## Formation energy, minimum direct gap and effective electron mass of crystals that contain magnesium

For 14 crystals that contain magnesium I calculated the formation energy, minimum direct gap and effective electron mass with PBE, using VASP, and collected the results below.

| crystal | formation energy (eV/atom) | minimum direct gap (eV) | electron mass (mₑ) |
|---|---|---|---|
| NaLaMgMoO6 (F-43m) | -2.512 | 1.9 | 1.00 |
| Mg4PCl5 (P-62m) | -1.482 | 2.7 | 0.33 |
| Mg2PCl (P3m1) | -1.076 | 1.8 | 0.26 |
| MgZn3Cd2O6 (R3) | -1.472 | 0.7 | 0.14 |
| Mg2HgS3 (P6_3mc) | -0.975 | 1.1 | 0.17 |
| MgTlH3 (cubic perovskite) | 0.069 | 3.1 | 0.25 |
| Mg3HgO4 (Cmmm) | -1.960 | 1.0 | 0.21 |
| MgTaNbO6 (P4_2nm) | -2.815 | 2.5 | 1.36 |
| MgZnCl4 (I4_1/amd) | -1.101 | 1.6 | 0.30 |
| MgZn3Si2Sn2N8 (C2) | -0.443 | 1.5 | 0.19 |
| Mg6SeS5 (P3m1) | -1.388 | 2.7 | 0.25 |
| MgZn4S5 (I-4m2) | -0.921 | 2.2 | 0.19 |
| MgNb2O6 (P4_2/mnm) | -2.746 | 2.2 | 1.63 |
| Y2Mg3Bi4 (P-43m) | -0.348 | 1.2 | 0.13 |

Crystals with a higher formation energy mostly have a smaller effective electron mass, though not in every case. This does not hold for MgTlH3 and MgZn3Cd2O6, though: the formation energy of MgTlH3 is higher (0.069 eV/atom compared with -1.472 eV/atom), yet its effective electron mass is larger than that of MgZn3Cd2O6 (0.25 mₑ compared with 0.14 mₑ). Averaged over the 5 crystals that contain oxygen, the formation energy is -2.301 eV/atom. For the rest it is -0.852 eV/atom. The formation energy runs from -2.815 eV/atom for MgTaNbO6 up to 0.069 eV/atom for MgTlH3.